In this round I calculated density and mean nearest-neighbour distance for 16 crystals that contain antimony using MACE with MACE-MPA-0+D3(BJ), and I list the values here. The mean atomic mass column is taken from the formulas and not from any of the runs.

| crystal | structure | density (g/cm³) | mean atomic mass (u) | mean nearest-neighbour distance (Å) |
|---|---|---|---|---|
| Bi3SbTe6 | R3m | 7.55 | 151 | 3.085 |
| Sb2Te2Se | R-3m | 6.43 | 116 | 2.985 |
| BiSb3Te3Se3 | R3m | 6.75 | 119 | 2.951 |
| GaInSb2 | P3m1 | 5.61 | 107 | 2.699 |
| In2SbAs | R3m | 5.58 | 107 | 2.697 |
| InSb2Se4Br | C2/m | 5.69 | 94 | 2.686 |
| ZnSb | Pbca | 6.39 | 94 | 2.645 |
| IrSb3 | Im-3 | 9.23 | 139 | 2.627 |
| Sb8TeSe5S6 | Pm | 5.35 | 84 | 2.623 |
| Ga3In3Sb4AsP | Cm | 5.48 | 96 | 2.572 |
| Ga5SbAs4 | R3m | 5.34 | 77 | 2.470 |
| Ga3SbP2 | Imm2 | 4.79 | 65 | 2.403 |
| AlGa3SbP3 | R3m | 4.25 | 56 | 2.379 |
| SnSb2O6 | R3 | 5.63 | 51 | 2.048 |
| Y2TaSbO8 | P2 | 6.67 | 51 | 2.003 |
| TaSbO5 | Pmmm | 6.44 | 55 | 1.950 |

Broadly, a crystal with a higher mean atomic mass also has a larger mean nearest-neighbour distance in these results. The trend does not hold for IrSb3 and GaInSb2. Although the mean atomic mass of IrSb3 is higher (139 u compared with 107 u), its mean nearest-neighbour distance of 2.627 Å is smaller than the 2.699 Å of GaInSb2. The mean nearest-neighbour distance ranges from 1.950 Å for TaSbO5 to 3.085 Å for Bi3SbTe6.